### Calculated maximum atomic spin moment, density of states near the Fermi level and defect formation energy of point defects in crystals that contain manganese

Consider the following 6 point defects in crystals that contain manganese. Their maximum atomic spin moment, density of states near the Fermi level and defect formation energy were calculated using VASP 6.6.1 at the PBEsol level, and the results are given in the table.

| crystal | crystal structure | defect | max. spin moment of an atom (μB) | DOS within 0.4 eV of the Fermi level (states/eV per atom) | defect formation energy (eV) |
|---|---|---|---|---|---|
| MnSi | P2_13 | Si-on-Mn antisite, cell of 32 atoms | 0.965 | 0.7 | 2.740 |
| MnTe | NiAs type | Te interstitial, cell of 37 atoms | 3.747 | 0.6 | 3.138 |
| MnB2 | P6/mmm | Mn-on-B antisite, cell of 24 atoms | 1.923 | 0.5 | 2.808 |
| TaMnB4 | R3m | B vacancy (site 2 of 4), +1% biaxial strain in the (0001) plane, cell of 23 atoms | 1.359 | 0.4 | 2.393 |
| MnGa4 | Im-3m | Mn vacancy, cell of 29 atoms | 0.731 | 0.4 | 2.348 |
| VMnO4 | Cmmm | Mn vacancy, cell of 23 atoms | 2.659 | 0.2 | 4.806 |

Looking down the maximum atomic spin moment column, the values run from 0.731 μB for the Mn vacancy in MnGa4 up to 3.747 μB for the Te interstitial in MnTe. Crystals with a higher defect formation energy tend, on the whole, to have a larger maximum atomic spin moment as well. Compare the Si-on-Mn antisite in MnSi with the B vacancy in TaMnB4: the Si-on-Mn antisite in MnSi has the higher defect formation energy, 2.740 eV as against 2.393 eV, and yet its maximum atomic spin moment (0.965 μB) is smaller than that of the B vacancy in TaMnB4 (1.359 μB).